The table below covers 11 crystals that contain copper. Its columns give the density and volume per atom. None of these values was measured. They come from PBE+D3 calculations in GPAW. The mean atomic mass is listed for comparison. It is worked out from the formula alone.

```
crystal              density (g/cm³)  mean atomic mass (u)  volume per atom (Å³)
GaCuCl4 (P2/m)                  3.55                 45.84                21.445
Cu2S (R-3m)                     4.61                 53.05                19.125
In2Cu2SeS3 (C2)                 5.03                 66.49                21.933
AlCuTe2 (I-42d)                 5.28                 86.43                27.160
CuBr (zinc blende)              5.30                 71.72                22.482
GaCuI4 (P2/m)                   5.62                106.81                31.576
InCuSe2 (I-42d)                 5.72                 84.08                24.422
InCuTe2 (I-42d)                 6.02                108.39                29.875
MgCu2 (cubic Laves)             6.07                 50.47                13.816
CuSe (P4/nmm)                   6.50                 71.26                18.206
ZnCu (R-3m)                     8.61                 64.46                12.438
```

In most cases a higher mean atomic mass goes with a larger volume per atom. ZnCu and GaCuCl4 break the pattern. ZnCu has the higher mean atomic mass, at 64.46 u against 45.84 u. Its volume per atom, 12.438 Å³, is smaller than the 21.445 Å³ of GaCuCl4. The largest volume per atom belongs to GaCuI4 (31.576 Å³). The smallest volume per atom belongs to ZnCu (12.438 Å³).